**Net spin moment per atom and density of states near the Fermi level for a set of films that contain iron**

Below are the net spin moment per atom and density of states near the Fermi level of 7 films that contain iron. All values come from r2SCAN calculations run in the unnamed plane-wave code. These results rest on structures relaxed earlier with PBE.

| crystal | crystal structure | film | net moment per atom (μB) | DOS within 0.2 eV of the Fermi level (states/eV per atom) |
|---|---|---|---|---|
| FeB(010) | Pnma | 7.4 Å | 1.0 | 0.509 |
| Fe3Ge(111) | Cu3Au type | 4.2 Å | 2.1 | 1.177 |
| TiFeB2(100) | Pmn2_1 | 6.0 Å | 0.4 | 0.586 |
| Fe5Ni4Pt(110) | Pmmm | 6.3 Å | 1.8 | 0.809 |
| FeNi(101) | P4/mmm | 12.3 Å | 1.8 | 0.721 |
| Fe3Co2B5(010) | – | 7 Å, Co at the surface | 0.8 | 0.481 |
| Fe3Si(110) | Fm-3m | 5.9 Å | 1.9 | 0.718 |

For density of states near the Fermi level, the range runs from 0.481 states/eV per atom for Fe3Co2B5(010) up to 1.177 states/eV per atom for Fe3Ge(111). Looking across the table, net spin moment per atom and density of states near the Fermi level tend to rise together, although the trend is not strict. For Fe3Si(110) and Fe5Ni4Pt(110), things go the other way: Fe3Si(110) leads in net spin moment per atom with 1.9 μB against 1.8 μB, but its density of states near the Fermi level is lower, at 0.718 states/eV per atom compared with 0.809 states/eV per atom. On average, the density of states near the Fermi level comes to 0.525 states/eV per atom for the 3 crystals that contain boron, against 0.856 states/eV per atom for the rest.